The distance to the site's neighbours and change in volume per atom listed here for 10 point defects in crystals that contain selenium are calculated values (r2SCAN, VASP 6.6.1).

| crystal | crystal structure | defect | mean distance to neighbours (Å) | change in volume (%) |
|---|---|---|---|---|
| AlCuSe2 | I-42d | Te-doped, cell of 32 atoms | 2.560 | 1.59 |
| GaCuSe2 | I-42d | 25% Tl | 2.665 | 4.28 |
| Zn5HgSe6 | Pm | 8.33% Cl | 2.676 | 2.33 |
| Nb4GaSe8 | F-43m | 3.12% Te | 2.729 | 0.62 |
| CdHg2Te2Se | P3m1 | Sb-doped, cell of 24 atoms | 2.736 | 1.07 |
| Zn2TeSe | R3m | In-doped, cell of 28 atoms | 2.756 | 3.06 |
| Cd2SeS | R3m | Br-doped, +0.5% biaxial strain in the (0001) plane, cell of 28 atoms | 2.888 | 1.86 |
| Sn4Se5S3 | Cm | Sb-doped, cell of 24 atoms | 2.935 | 1.20 |
| Ca2TeSe | R3m | 14.3% Br | 3.080 | 0.63 |
| Pb4SeS3 | Pmmm | I-doped, cell of 32 atoms | 3.234 | 1.91 |

A plot of distance to the site's neighbours against change in volume per atom for these crystals would show scatter rather than a trend. The change in volume per atom ranges from 0.62 % for Nb4GaSe8 with 3.12% Te to 4.28 % for GaCuSe2 with 25% Tl.